This table gives the basal-plane lattice thermal conductivity at 300 K and volume per atom of 10 crystals of three elements, as obtained from r2SCAN calculations carried out in the unnamed plane-wave code.

```
crystal	structure	basal-plane lattice thermal conductivity at 300 K (W/(m K))	volume per atom (Å³)
LaScO3	P-6m2	9.19	18.64
LaLuO3	P-6m2	9.62	19.98
Ga5In3Sb8	I-4m2	14.25	31.24
ZnSnSb2	P-4m2	14.96	31.54
Ga3B2As5	R3m	29.75	19.05
Al2In3P5	R3m	35.38	23.57
Ga3AsP2	P-4m2	42.92	21.05
Al4GaP5	I-4	43.37	20.50
Al3AsP2	P-4m2	57.76	21.30
Ga3AlN4	R3m	148.34	11.14
```

Among the crystals in the table, Ga3AlN4 has the highest basal-plane lattice thermal conductivity at 300 K (148.34 W/(m K)) and LaScO3 has the lowest basal-plane lattice thermal conductivity at 300 K (9.19 W/(m K)). Knowing the basal-plane lattice thermal conductivity at 300 K of a crystal in this set tells one little about its volume per atom. The 4 crystals that contain aluminium have a mean basal-plane lattice thermal conductivity at 300 K of 71.21 W/(m K), compared with 20.12 W/(m K) for the remaining crystals.